# Exercise: Debye temperature and bulk modulus of crystals that contain indium

Each row of the table is one of 8 crystals that contain indium. The columns give Debye temperature and bulk modulus, calculated with LAK and the program VASP 6.6.1.

```
crystal      structure  elastic Debye temperature (K)  bulk modulus (GPa)
InAs       zinc blende                          239.7               52.50
InP           wurtzite                          281.4               66.28
InP        zinc blende                          314.0               67.73
AlInAs2          P-4m2                          318.5               62.63
Al2InAsP2         P3m1                          411.1               76.15
ScIn3N4          Pm-3m                          533.2              173.24
ScInN2          P4/mmm                          617.9              185.40
Sc3InN4          Pm-3m                          742.1              201.34
```

Of all the crystals, Sc3InN4 has the highest Debye temperature, with 742.1 K. At the other end stands InAs, with 239.7 K. There is a general trend between the Debye temperature and the bulk modulus. It is not strict, but a higher Debye temperature mostly means a higher bulk modulus. An example against the trend is AlInAs2 compared with InP (wurtzite). With 318.5 K against 281.4 K, AlInAs2 has the higher Debye temperature. Its bulk modulus, however, is lower: 62.63 GPa against 66.28 GPa. The mean Debye temperature depends on the group. It is 631.1 K for the 3 crystals that contain scandium. It is 312.9 K for those that do not.